## Volume per atom and density calculated for crystals of two elements

The following table gives the volume per atom and density of 11 crystals of two elements, as calculated in VASP with revTPSS. The mean atomic mass column follows from the chemical formula and does not depend on the calculations.

| crystal | structure | volume per atom (Å³) | density (g/cm³) | mean atomic mass (u) |
|---|---|---|---|---|
| Mg2Si | antifluorite | 21.234 | 2.0 | 25.56 |
| TiBe | CsCl type | 12.352 | 3.8 | 28.44 |
| AlAs | zinc blende | 22.982 | 3.7 | 50.95 |
| YN | rock salt | 14.662 | 5.8 | 51.46 |
| NbAs | I4_1md | 17.270 | 8.1 | 83.91 |
| Cr3Pt | Pm-3n | 12.246 | 11.9 | 87.77 |
| CaSn3 | Cu3Au type | 25.791 | 6.4 | 99.05 |
| SnTe | rock salt | 31.569 | 6.5 | 123.16 |
| PtSn4 | Ccce | 23.284 | 9.6 | 133.98 |
| NaBi3 | Cu3Au type | 29.373 | 9.2 | 162.48 |
| PtPb4 | Ccce | 26.813 | 12.7 | 204.78 |

At the upper end of the volume per atom values is SnTe, with 31.569 Å³. At the lower end is Cr3Pt, with 12.246 Å³. In most cases, a higher mean atomic mass goes together with a larger volume per atom. One exception: Cr3Pt has a higher mean atomic mass than Mg2Si (87.77 u against 25.56 u), while the volume per atom of Cr3Pt is smaller (12.246 Å³ against 21.234 Å³). The same departure from the tendency is seen for NbAs relative to AlAs. NbAs has a higher mean atomic mass, 83.91 u as opposed to 50.95 u. Its volume per atom is nevertheless smaller, at 17.270 Å³ compared with 22.982 Å³ for AlAs.